The table below gives the Fermi velocity and density of states near the Fermi level of 12 crystals that contain silicon, all calculated with revTPSS in VASP. The geometries come from a prior relaxation with PBE.

| crystal | mean Fermi velocity (×10⁵ m/s) | DOS within 0.2 eV of the Fermi level (states/eV per atom) |
|---|---|---|
| ZnSiSb2 (R3m) | 4.7 | 0.218 |
| HgSiSb2 (R3m) | 4.4 | 0.350 |
| PtRuSiGe (P4mm) | 4.5 | 0.395 |
| Fe2CoSi (P4/mmm) | 2.2 | 0.741 |
| HfSiSnC (Pmm2) | 3.2 | 0.717 |
| SiPb3 (R3m) | 5.7 | 0.291 |
| HfWSi2 (P4/mmm) | 3.9 | 0.618 |
| VGaSiC (P3m1) | 3.0 | 0.579 |
| Si2GeC (P3m1) | 5.2 | 0.244 |
| SnGeSiC (Pmm2) | 8.2 | 0.278 |
| MoSiC2 (R3m) | 3.1 | 0.383 |
| NiRuSiGe (P4mm) | 4.8 | 0.354 |

The Fermi velocity ranges from 2.2 ×10⁵ m/s for Fe2CoSi to 8.2 ×10⁵ m/s for SnGeSiC. On the whole, the density of states near the Fermi level is lower where the Fermi velocity is higher.

SiPb3 and ZnSiSb2 go against this. The Fermi velocity of SiPb3 is higher (5.7 ×10⁵ m/s against 4.7 ×10⁵ m/s), but its density of states near the Fermi level is higher (0.291 states/eV per atom against 0.218 states/eV per atom). Split the table by whether the crystals contain germanium: the 4 that do average 5.7 ×10⁵ m/s in Fermi velocity, the others 3.8 ×10⁵ m/s. Whether each of these crystals can actually be made is not something these calculations show. Some are known only on paper.